Point defects in crystals that contain zinc: maximum gap near the Fermi level and maximum atomic spin moment

The table lists the maximum gap near the Fermi level and maximum atomic spin moment of 12 point defects in crystals that contain zinc, calculated with r2SCAN in the unnamed code.

| crystal | crystal structure | defect | max. gap near the Fermi level (eV) | max. spin moment of an atom (μB) |
|---|---|---|---|---|
| ZnSnO3 | R3c | Al-doped, cell of 40 atoms | 2.1 | 0.09 |
| TiZnO3 | R-3 | Zn vacancy, cell of 39 atoms | 3.4 | 0.15 |
| Mg2ZnO3 | P-3m1 | Zn vacancy, cell of 23 atoms | 4.2 | 0.23 |
| Mg2ZnCdO4 | Cm | Zn vacancy (site 1 of 2), cell of 31 atoms | 2.0 | 0.33 |
| Mg2ZnSe2S | Cmc2_1 | As-doped, cell of 48 atoms | 2.0 | 0.36 |
| ZnI2 | – | Se-doped, sheet, cell of 36 atoms | 2.3 | 0.42 |
| ZnS | P6_3mc | Re-doped, cell of 48 atoms | 0.9 | 0.47 |
| ZnSiN2 | I-42d | Cu-doped, cell of 40 atoms | 2.6 | 0.55 |
| Ba3Nb2ZnO9 | P-3m1 | Nb vacancy, cell of 29 atoms | 1.6 | 0.88 |
| InGaZnO4 | R3m | W-doped, cell of 28 atoms | 1.8 | 1.65 |
| ZnTe | wurtzite | Nb-doped, cell of 36 atoms | 0.8 | 1.99 |
| ZnSe | wurtzite | Mn-doped, cell of 36 atoms | 1.8 | 4.41 |

Crystals with a larger maximum gap near the Fermi level mostly have a smaller maximum atomic spin moment. Cu-doped ZnSiN2 departs from this pattern relative to the Zn vacancy in Mg2ZnCdO4. Its maximum gap near the Fermi level is larger, 2.6 eV against 2.0 eV, while its maximum atomic spin moment is larger, 0.55 μB against 0.33 μB. Of all entries, Mn-doped ZnSe has the largest maximum atomic spin moment (4.41 μB) and Al-doped ZnSnO3 the smallest (0.09 μB).